# Computed formation energy and lattice parameter a across crystals of space group Pm-3

Here are 7 crystals of space group Pm-3 with their formation energy and lattice parameter a, all calculated with PET-OMat-S in UPET 0.3.1.

```
crystal  formation energy (eV/atom)  a (Å)
Nb6InSn                     -0.0745   5.33
Ta6AlGa                     -0.1192   5.20
Ta6ZnNi                     -0.0182   5.13
Ti6ZnNi                     -0.1449   5.00
V6SnSb                      -0.1394   4.95
V6CoRh                      -0.2411   4.72
Mn6FePd                      0.1215   4.53
```

V6CoRh has the lowest formation energy, -0.2411 eV/atom, and Mn6FePd the highest, 0.1215 eV/atom. In this table, the lattice parameter a does not follow the formation energy in any clear way.